For 17 crystals of space group R-3m, elastic constant C11, volume per atom and shear modulus were calculated with SevenNet-l3i5+D3(BJ) in SevenNet 0.13.0 and are tabulated below.

| crystal | C11 (GPa) | volume per atom (Å³) | shear modulus (GPa) |
|---|---|---|---|
| ZrSi5N8 | 522.2 | 9.156 | 172 |
| HfGe5N8 | 406.9 | 10.646 | 124 |
| Ge5SnN8 | 394.4 | 10.654 | 125 |
| Sc4GaN5 | 379.8 | 10.885 | 113 |
| Zr3Hf2O10 | 364.3 | 11.011 | 97 |
| Mg3Zn2O5 | 286.1 | 9.574 | 86 |
| Sc3Zn2AlO8 | 265.3 | 11.350 | 72 |
| LiAsO2 | 195.9 | 10.309 | 45 |
| YAgF4 | 128.9 | 15.145 | 22 |
| Li3AgF4 | 122.8 | 9.592 | 21 |
| Zr3HfS8 | 120.4 | 22.311 | 22 |
| Sr2NF | 104.5 | 18.718 | 33 |
| Cs2CdS2O6 | 78.1 | 18.049 | 16 |
| MnBi2Te2Se2 | 69.1 | 27.995 | 18 |
| Bi2Te2S | 67.7 | 30.357 | 17 |
| Sb2Te3 | 64.7 | 31.397 | 17 |
| Li3AgBr4 | 53.6 | 20.779 | 14 |

Sb2Te3 shows the largest volume per atom here (31.397 Å³), while ZrSi5N8 shows the smallest (9.156 Å³). Where the elastic constant C11 is higher, the volume per atom is usually smaller. Compared with Li3AgF4, Zr3Hf2O10 has a higher elastic constant C11 (364.3 GPa, 122.8 GPa) and still a larger volume per atom (11.011 Å³, 9.592 Å³).